I calculated the density, band gap and mean nearest-neighbour distance for 6 crystals that contain gallium with r2SCAN, using the unnamed code, and put the results in the table below. The values for mean atomic mass follow from the formula alone and weren't calculated.

| crystal | density (g/cm³) | band gap (eV) | mean atomic mass (u) | mean nearest-neighbour distance (Å) |
|---|---|---|---|---|
| GaRu3Ge2 (P6/mmm) | 8.67 | 0.0 | 86.37 | 2.5400 |
| Ga2Ru (P4/mmm) | 7.96 | 0.0 | 80.17 | 2.5359 |
| Ga3InSbP3 (Pmm2) | 4.75 | 0.5 | 67.33 | 2.4414 |
| Ga13Ge2 (R-3m) | 5.00 | 0.0 | 70.11 | 2.4197 |
| NbGaO4 (Cmmm) | 5.76 | 2.0 | 37.77 | 1.9774 |
| Ga2TeS2 (I4_1md) | 4.22 | 2.5 | 66.23 | 2.3498 |

Crystals with a higher mean atomic mass mostly have a larger mean nearest-neighbour distance as well, though not in every case. A case that breaks the pattern is Ga13Ge2. Its mean atomic mass is higher than that of Ga3InSbP3 (70.11 u vs. 67.33 u), and still its mean nearest-neighbour distance is smaller, 2.4197 Å against 2.4414 Å for Ga3InSbP3. The mean nearest-neighbour distance ranges from 1.9774 Å for NbGaO4 up to 2.5400 Å for GaRu3Ge2.